**Electron affinity, band gap and ionisation energy for films that contain bromine: calculated values**

Here we have 10 films that contain bromine. Their electron affinity, band gap and ionisation energy were computed with HSE06, using Quantum ESPRESSO. The crystal structures had been relaxed beforehand, using PBEsol.

```
crystal	crystal structure	film	electron affinity (eV)	band gap (eV)	ionisation energy (eV)
CsBr(001)	rock salt	3.6 Å	1.166	5.086	6.253
LiBr(10-10)	wurtzite	10.7 Å	1.837	6.041	7.878
Si4Br(0001)	–	13 Å, H-capped, Br at the surface	4.380	1.235	5.614
Li2BrCl(11-20)	–	8 Å, Cl at the surface	1.602	6.435	8.037
LiAg2BrCl2(11-20)	P3m1	3.8 Å	3.268	3.931	7.199
RbBr(001)	rock salt	13.6 Å	1.265	5.346	6.611
Li2IBr(11-20)	–	8 Å, I at the surface	1.956	5.679	7.635
Sr4H7Br(001)	–	14 Å, Br at the surface	2.282	4.320	6.602
Ba2BrCl3(001)	–	9 Å, Br at the surface	1.466	6.196	7.662
Li2BrF(11-20)	–	8 Å, F at the surface	1.183	5.929	7.112
```

- If you compare crystals two at a time, the one with the higher ionisation energy mostly also has the larger band gap.
- The tendency does not hold for LiAg2BrCl2(11-20) and CsBr(001). The ionisation energy is 7.199 eV for LiAg2BrCl2(11-20) and 6.253 eV for CsBr(001), while the band gap is 3.931 eV and 5.086 eV respectively, so the band gap of LiAg2BrCl2(11-20) is smaller.
- Of all entries, Li2BrCl(11-20) has the largest band gap, at 6.435 eV, and Si4Br(0001) the smallest, at 1.235 eV.